The work function and density of states near the Fermi level of films with (100) faces

Calculations with LDA in SIESTA 5.4.2 yield the work function and density of states near the Fermi level of the 10 films with (100) faces in the table. Structural relaxation had been carried out separately, with r2SCAN.

\begin{tabular}{lrrrr}
\hline
crystal & crystal structure & film & work function (eV) & DOS within 0.2 eV of the Fermi level (states/eV per atom) \\
\hline
IrRu3(100) & Imm2 & 4.1 Å & 4.60 & 1.77 \\
Ta4W(100) & I4/m & 7.3 Å & 3.90 & 0.99 \\
TiWSi2(100) & Pmn2\_1 & 4.0 Å & 4.58 & 0.90 \\
Al3Cu3Ru4(100) & C2/m & 21.8 Å & 4.10 & 0.79 \\
Ti2MoGe2(100) & P4/mbm & 13.2 Å & 4.19 & 0.73 \\
Ba2IrO4(100) & I4/mmm & 10.0 Å & 3.13 & 0.67 \\
NiCu5(100) & C2/m & 3.8 Å & 4.62 & 0.50 \\
NbWO4(100) & Cmmm & 10.5 Å & 4.83 & 0.46 \\
HfSi(100) & Pnma & 13.6 Å & 2.72 & 0.45 \\
NiSi(100) & Pmmn & 8.8 Å & 4.80 & 0.40 \\
\hline
\end{tabular}

No clear relation between density of states near the Fermi level and work function emerges from the table. Of the crystals listed, NbWO4(100) has the largest work function, at 4.83 eV, and HfSi(100) the smallest work function, at 2.72 eV.